Tin-doped crystals: change in volume per atom, maximum gap near the Fermi level and substitution energy

The table lists change in volume per atom, maximum gap near the Fermi level and substitution energy for 18 tin-doped crystals. All values were calculated with r2SCAN in VASP.

```
crystal       crystal structure                      defect  change in volume (%)  max. gap near the Fermi level (eV)  substitution energy (eV)
Na3BiO4                    P2/c  Sn-doped, cell of 32 atoms                 -0.68                                1.92                     -0.93
LiIO3                      P6_3  Sn-doped, cell of 30 atoms                 -9.52                                2.92                     -0.19
Mg2Si              antifluorite  Sn-doped, cell of 48 atoms                  1.29                                0.38                      0.02
Bi2TeO2                  I4/mmm  Sn-doped, cell of 25 atoms                  0.82                                0.26                      0.18
Mg2Ge              antifluorite  Sn-doped, cell of 48 atoms                  1.20                                0.38                      0.45
Si4Ge                       R3m  Sn-doped, cell of 30 atoms                  1.66                                0.65                      0.60
HgTe                zinc blende  Sn-doped, cell of 32 atoms                 -0.37                                0.21                      0.71
Al3Ga3Sb4As2                 Cm  Sn-doped, cell of 24 atoms                 -0.06                                0.32                      1.02
InAlSb2                   P-4m2  Sn-doped, cell of 32 atoms                  0.04                                0.82                      1.05
Al2SbAs                     R3m  Sn-doped, cell of 28 atoms                 -0.06                                0.63                      1.42
MnGa2S4                     I-4  Sn-doped, cell of 35 atoms                  2.38                                1.03                      1.86
CdSb2O6                   P-31m  Sn-doped, cell of 27 atoms                  0.30                                2.18                      1.87
B3AsP2                     Imm2  Sn-doped, cell of 30 atoms                  1.78                                1.05                      2.64
ScAl3C3                P6_3/mmc  Sn-doped, cell of 42 atoms                  1.54                                0.39                      2.86
GaHO2                    Pmn2_1  Sn-doped, cell of 32 atoms                  5.64                                3.16                      3.08
LiNbO3                      R3c  Sn-doped, cell of 40 atoms                  4.87                                1.97                      5.21
ScAl2GaO6                    R3  Sn-doped, cell of 40 atoms                  3.54                                3.20                      6.42
MgO                   rock salt  Sn-doped, cell of 32 atoms                  6.10                                2.81                      7.15
```

Of all entries, Sn-doped MgO has the highest substitution energy (7.15 eV) and Sn-doped Na3BiO4 the lowest (-0.93 eV). As a rule, the entries with a higher substitution energy are also those with a larger change in volume per atom. The trend does not hold for Sn-doped Al2SbAs and Sn-doped Mg2Si. Although the substitution energy of Sn-doped Al2SbAs is higher (1.42 eV versus 0.02 eV), its change in volume per atom is smaller (-0.06 % versus 1.29 %).

The energies assume neutral defects and atoms exchanged with the pure elements.